Work function, density of states near the Fermi level and mean nearest-neighbour distance for a set of films that contain caesium

The table below gives calculated values of the work function, density of states near the Fermi level and mean nearest-neighbour distance for 6 films that contain caesium. All calculations used PBE as implemented in VASP 6.6.1.

| crystal | crystal structure | film | work function (eV) | DOS within 0.2 eV of the Fermi level (states/eV per atom) | mean nearest-neighbour distance (Å) |
|---|---|---|---|---|---|
| CsRb(100) | P4/mmm | 10.4 Å | 2.09 | 1.10 | 5.1752 |
| Cs2Mo(001) | Pnma | 12.6 Å | 1.97 | 0.94 | 4.0274 |
| Cs2K(110) | – | 11 Å, Cs at the surface | 2.21 | 1.15 | 4.5392 |
| Cs2TaCl6(111) | Fm-3m | 18.4 Å | 3.22 | 1.03 | 2.7114 |
| CsNaAu2(110) | P4/mmm | 8.3 Å | 2.92 | 0.10 | 3.1652 |
| Cs2ZrAsP(100) | Immm | 10.4 Å | 2.79 | 0.87 | 2.9231 |

Crystals with a larger work function tend to have a smaller mean nearest-neighbour distance. Exceptions do occur. CsRb(100) has a larger work function than Cs2Mo(001) (2.09 eV against 1.97 eV), yet its mean nearest-neighbour distance is larger (5.1752 Å against 4.0274 Å). Among the crystals listed, the largest work function is found for Cs2TaCl6(111), at 3.22 eV, while Cs2Mo(001) has the smallest, at 1.97 eV.